# Calculated values of formation energy, minimum direct gap and mean nearest-neighbour distance: crystals that contain potassium

The table lists the formation energy, minimum direct gap and mean nearest-neighbour distance of 13 crystals that contain potassium, calculated with PBE in VASP.

| crystal | formation energy (eV/atom) | minimum direct gap (eV) | mean nearest-neighbour distance (Å) |
|---|---|---|---|
| KNaTe (Pnma) | -1.0091 | 1.950 | 3.29 |
| KAg2PS4 (I-42m) | -0.4850 | 2.036 | 2.35 |
| KZrTiBiO6 (Cm) | -2.4936 | 3.148 | 2.02 |
| KYTi2O6 (Amm2) | -3.0095 | 2.793 | 2.01 |
| K2TaNbO6 (Fm-3m) | -2.6111 | 1.776 | 2.18 |
| K2VAgS4 (Fddd) | -0.9583 | 1.415 | 2.51 |
| KLuZr2O6 (Pmm2) | -3.1233 | 3.923 | 2.11 |
| RbKAu2 (Heusler) | -0.2755 | 1.440 | 3.56 |
| K2HCl (P4/mbm) | -0.9957 | 3.834 | 2.90 |
| K3SbTe4 (R3c) | -0.6639 | 0.403 | 3.05 |
| K2YAuCl6 (Fm-3m) | -1.6682 | 2.515 | 2.87 |
| KSbO3 (R-3) | -1.6400 | 2.810 | 2.15 |
| K5Sr2As3 (I4/mmm) | -0.5834 | 0.203 | 3.40 |

Crystals with a higher formation energy generally have a larger mean nearest-neighbour distance as well, though not without exception. KAg2PS4 and KNaTe run against this trend. The formation energy of KAg2PS4 is higher (-0.4850 eV/atom versus -1.0091 eV/atom), while its mean nearest-neighbour distance is smaller (2.35 Å versus 3.29 Å). With nearly identical formation energy (-1.6682 eV/atom for K2YAuCl6, -1.6400 eV/atom for KSbO3), the two crystals still show a clear difference in mean nearest-neighbour distance: 2.87 Å and 2.15 Å respectively. In terms of mean nearest-neighbour distance, RbKAu2 comes top with 3.56 Å and KYTi2O6 bottom with 2.01 Å.